## Densities for a set of crystals that contain magnesium

We consider 13 crystals that contain magnesium. Their densities, given in the table, are results of PBE calculations carried out in VASP. The mean atomic mass requires no calculation of the kind described above, since it is fixed by the formula.

| crystal | structure | density (g/cm³) | mean atomic mass (u) |
|---|---|---|---|
| MgO5 | F-43m | 1.85 | 17 |
| MgO | R3m | 2.74 | 20 |
| Mg2O | P-62m | 2.62 | 22 |
| Mg3O | Cu3Au type | 2.12 | 22 |
| Mg5O | P-3m1 | 2.09 | 23 |
| MgS | P1 | 2.03 | 28 |
| Mg3Zn2O5 | I4/mmm | 4.79 | 28 |
| Mg7Se | P-3m1 | 2.14 | 31 |
| Mg5CdS6 | P-3m1 | 3.21 | 36 |
| Mg2Co | P6/mmm | 3.71 | 36 |
| MgCd2SO2 | P4mm | 4.52 | 52 |
| Mg3CdSe4 | I-42m | 3.78 | 63 |
| MgTe5 | F-43m | 6.03 | 110 |

Among these crystals, MgTe5 has the highest density and MgO5 the lowest. A general tendency may be observed here: the higher the mean atomic mass, the higher, as a rule, the density.

One exception is MgS. Its mean atomic mass of 28 u exceeds the 20 u of MgO, while its density, at 2.03 g/cm³, is lower than that of MgO, at 2.74 g/cm³. The atoms of MgS occupy 23.1 Å³ each, compared with 12.2 Å³ for those of MgO. This difference in volume is what makes MgS less dense than MgO, even though its atoms are heavier on average.